This table lists the c-axis phonon-limited resistivity at 300 K and Drude plasma energy of 12 crystals of space group R-3m, calculated with PBEsol in the unnamed code.

```
crystal   c-axis phonon-limited resistivity at 300 K (μΩ cm)  Drude plasma energy (eV)
HfNbB2                                                  8.40                      6.07
NbVC2                                                  32.86                      5.43
Li3Ga2                                                 14.66                      5.68
TiTaC2                                                 13.69                      6.20
InCd2N                                                 60.04                      5.11
Hf2Al3Rh                                               24.01                      3.79
ZrTaC2                                                 14.20                      6.06
ZrNbC2                                                 17.24                      5.55
ZrTaSi2                                                49.59                      4.39
Ti2AlC                                                 48.64                      3.58
Sc2AsTe                                                42.27                      3.88
ZrVC2                                                  27.72                      4.51
```

A higher c-axis phonon-limited resistivity at 300 K goes, for most of the crystals, with a lower Drude plasma energy. One case that departs from this is InCd2N, whose c-axis phonon-limited resistivity at 300 K of 60.04 μΩ cm exceeds the 24.01 μΩ cm of Hf2Al3Rh, while its Drude plasma energy of 5.11 eV is higher than the 3.79 eV of Hf2Al3Rh.

For ZrVC2 4.51 eV, ZrNbC2 5.55 eV, ZrTaC2 6.06 eV, where one element descends its group, every step brings an increase in the Drude plasma energy. The 3 crystals that contain niobium have a mean Drude plasma energy of 5.68 eV, compared with 4.80 eV for the others.